### Calculated volume per atom and density of crystals of two elements

We calculate the volume per atom and density of 10 crystals of two elements. We use rVV10 and run the calculations in Quantum ESPRESSO. The table below shows the results. We list the mean atomic mass for comparison. It comes from the formula, not from the calculations.

```
crystal,structure,volume per atom (Å³),mean atomic mass (u),density (g/cm³)
Bi2Te3,R3m,36.5,160.2,7.3
PbSe,rock salt,30.3,143.1,7.8
PbCl2,P6_3mc,28.8,92.7,5.3
SnSe2,CdI2 type,27.0,92.2,5.7
FeRu,WC type,12.4,78.5,10.5
SiSe2,C222_1,28.7,62.0,3.6
SiGe3,P3m1,23.3,61.5,4.4
CsO2,I4/mmm,22.6,55.0,4.0
SnO2,Pa-3,11.6,50.2,7.2
Mg2Ni,antifluorite,19.3,35.8,3.1
```

The table shows a trend. The mean atomic mass is usually higher in crystals whose volume per atom is larger. An exception is SiGe3 against FeRu. Its volume per atom is larger (23.3 Å³ against 12.4 Å³), yet its mean atomic mass is lower (61.5 u against 78.5 u).